**Table of elastic constant C12, density and mean nearest-neighbour distance for crystals that contain aluminium**

Below you will find 13 crystals that contain aluminium, each with its elastic constant C12, density and mean nearest-neighbour distance as calculated in UPET with PET-MAD-S 1.6.

\begin{tabular}{lrrr}
\hline
crystal & C12 (GPa) & density (g/cm³) & mean nearest-neighbour distance (Å) \\
\hline
TiTaAl6 (P-6m2) & 131.28 & 5.2 & 2.72 \\
Sc2Nb2Al3 (P6/mmm) & 45.69 & 4.6 & 2.73 \\
AlMo3 (P4/mmm) & 125.38 & 8.6 & 2.70 \\
Mg2AlPd (F-43m) & 73.00 & 4.6 & 2.78 \\
BaAlAgH6 (F-43m) & 49.44 & 3.9 & 1.92 \\
Al2GaBSb4 (P3m1) & 35.17 & 4.9 & 2.52 \\
Zn2AlAgS4 (I-42m) & 59.86 & 4.0 & 2.31 \\
YAl3In2N6 (P3m1) & 152.45 & 6.2 & 2.17 \\
GaAlAs2 (P3m1) & 44.73 & 4.5 & 2.46 \\
LiAlSn (half-Heusler) & 31.02 & 3.8 & 2.78 \\
Ti2AlCu (P3m1) & 108.46 & 5.0 & 2.67 \\
Al5GaP6 (P31m) & 54.08 & 2.6 & 2.37 \\
TiNbAl5Cu (P4/mmm) & 97.41 & 4.6 & 2.69 \\
\hline
\end{tabular}

YAl3In2N6 has the highest elastic constant C12 in the table, at 152.45 GPa. The lowest elastic constant C12 belongs to LiAlSn, at 31.02 GPa. There is a tendency for a higher density to go with a higher elastic constant C12. It is a tendency, not a strict rule. Compare Al2GaBSb4 with Zn2AlAgS4: the density is 4.9 g/cm³ for Al2GaBSb4 and 4.0 g/cm³ for Zn2AlAgS4, so Al2GaBSb4 has the higher density. Even so, its elastic constant C12 of 35.17 GPa is lower than the 59.86 GPa of Zn2AlAgS4. Averaged over the 3 crystals that contain titanium, the elastic constant C12 is 112.38 GPa. For the remaining crystals the mean is 67.08 GPa.